We take 7 crystals with the bcc structure and compare their lattice parameter a, density, density of states near the Fermi level and Fermi velocity, calculated with PBE using CP2K 2026.2.

```
crystal  a (Å)  density (g/cm³)  DOS within 0.2 eV of the Fermi level (states/eV per atom)  mean Fermi velocity (×10⁵ m/s)
La        4.28             5.88                                                       2.75                            3.05
Hf        3.55            13.27                                                       1.97                            3.75
V         3.00             6.25                                                       1.80                            3.92
Ca        4.39             1.58                                                       1.54                            3.26
Co        2.81             8.84                                                       1.40                            3.48
Cu        2.90             8.62                                                       0.31                           10.92
Au        3.30            18.20                                                       0.29                           13.68
```

- The density of states near the Fermi level spans from Au, at 0.29 states/eV per atom, to La, at 2.75 states/eV per atom.
- Crystals with a higher Fermi velocity tend to have a lower density of states near the Fermi level, though not in every case.
- The trend fails for Hf and Ca. Hf leads in Fermi velocity, 3.75 ×10⁵ m/s to 3.26 ×10⁵ m/s, and yet its density of states near the Fermi level of 1.97 states/eV per atom is higher than the 1.54 states/eV per atom of Ca.
- The same thing happens with V and Co. V has the higher Fermi velocity of the two, 3.92 ×10⁵ m/s compared with 3.48 ×10⁵ m/s, and still its density of states near the Fermi level of 1.80 states/eV per atom is higher than that of Co, which is 1.40 states/eV per atom.